For this table I ran VASP 6.6.1 with PBEsol on 11 crystals of space group R3m and took their volume per atom, Fermi velocity and density from the output. I added the mean atomic mass for comparison, but it comes straight from the formula rather than from the calculations.

```
crystal	volume per atom (Å³)	mean Fermi velocity (×10⁵ m/s)	mean atomic mass (u)	density (g/cm³)
ZrHfGeN	15.306	6.1	89.09	9.67
TiMoCN	9.809	5.3	42.46	7.19
InAgPI	23.805	5.2	95.14	6.64
TaVCN	9.831	4.7	64.48	10.89
YBiTeSe	29.354	4.5	126.11	7.13
CrCdTe2	31.439	3.6	104.90	5.54
TlAgSe2	28.403	3.3	117.55	6.87
VGe2Sb	19.143	2.5	79.49	6.90
TiMoN2	11.768	2.4	42.96	6.06
BaHfSe2	33.805	2.0	118.44	5.82
KTiPBr	23.450	1.0	49.46	3.50
```

As far as I can see, Fermi velocity and density tend to rise together here. I'd point out TiMoCN and TaVCN as a counterexample. TiMoCN has a Fermi velocity of 5.3 ×10⁵ m/s and TaVCN one of 4.7 ×10⁵ m/s, while their densities are 7.19 g/cm³ and 10.89 g/cm³, so the density of TiMoCN is lower. I averaged the Fermi velocity separately: 4.6 ×10⁵ m/s for the 4 crystals that contain nitrogen, and 3.2 ×10⁵ m/s for the rest. I get the highest Fermi velocity for ZrHfGeN (6.1 ×10⁵ m/s) and the lowest Fermi velocity for KTiPBr (1.0 ×10⁵ m/s).